For 10 crystals of space group P6_3/mmc, the table shows the densities of states near the Fermi level. These were obtained from LDA calculations in GPAW. The geometry of each crystal was relaxed beforehand, using r2SCAN. The mean atomic mass is not a result of the calculations. It follows from the formula.

```
crystal  mean atomic mass (u)  DOS within 0.2 eV of the Fermi level (states/eV per atom)
GaMo2C                     68                                                      0.579
Zr2InSi                    81                                                      0.619
InAg2                     110                                                      0.251
NiCu3                      62                                                      0.468
InCu2                      81                                                      0.186
Hf2AlC                     99                                                      0.300
Nb2AsC                     68                                                      0.356
InAu2                     170                                                      0.269
V3Sn                       68                                                      1.411
KCuP                       45                                                      0.640
```

The density of states near the Fermi level and the mean atomic mass tend to move in opposite directions. Where the density of states near the Fermi level is higher, the mean atomic mass is mostly lower. Compare Zr2InSi with Nb2AsC. The density of states near the Fermi level is higher for Zr2InSi (0.619 states/eV per atom) than for Nb2AsC (0.356 states/eV per atom). Still, the mean atomic mass of Zr2InSi is higher, at 81 u against 68 u.

Along InCu2 0.186 states/eV per atom, InAg2 0.251 states/eV per atom, InAu2 0.269 states/eV per atom, one element is replaced by the next one down its group. Each step raises the density of states near the Fermi level. The density of states near the Fermi level is highest for V3Sn, with 1.411 states/eV per atom. It is lowest for InCu2, with 0.186 states/eV per atom.